## Crystals that contain lithium: minimum direct gap and volume per atom

The following table covers 10 crystals that contain lithium. The minimum direct gap and volume per atom given there were calculated in Quantum ESPRESSO with LDA. The mean atomic mass is simply derived from the formula and is not a calculated result.

| crystal | minimum direct gap (eV) | volume per atom (Å³) | mean atomic mass (u) |
|---|---|---|---|
| LiCl (rock salt) | 6.593 | 15.3 | 21.20 |
| LiPN2 (I-42d) | 4.421 | 9.1 | 16.48 |
| Li8GeO6 (P6_3cm) | 3.849 | 8.8 | 14.94 |
| LiNbO3 (R3c) | 3.509 | 10.2 | 29.57 |
| RbLiS (P4/nmm) | 3.024 | 21.6 | 41.49 |
| BaLiH3 (cubic perovskite) | 2.303 | 11.9 | 29.46 |
| Li2BiCl5 (I4/m) | 2.098 | 22.7 | 50.01 |
| LiInO2 (P6_3/mmc) | 1.969 | 13.0 | 38.44 |
| Li2NbBiO6 (R3) | 1.663 | 11.3 | 41.18 |
| LiZnAs (half-Heusler) | 0.761 | 16.2 | 49.08 |

There is a general tendency for the mean atomic mass to be lower where the minimum direct gap is larger. For LiCl and Li8GeO6 the tendency is reversed. The minimum direct gap is 6.593 eV for LiCl and 3.849 eV for Li8GeO6, while the mean atomic mass is 21.20 u and 14.94 u, so that the mean atomic mass of LiCl is higher despite its larger minimum direct gap. The minimum direct gap ranges from 0.761 eV for LiZnAs to 6.593 eV for LiCl. The densities here are likely to be slightly too high, since LDA usually gives volumes somewhat smaller than measured.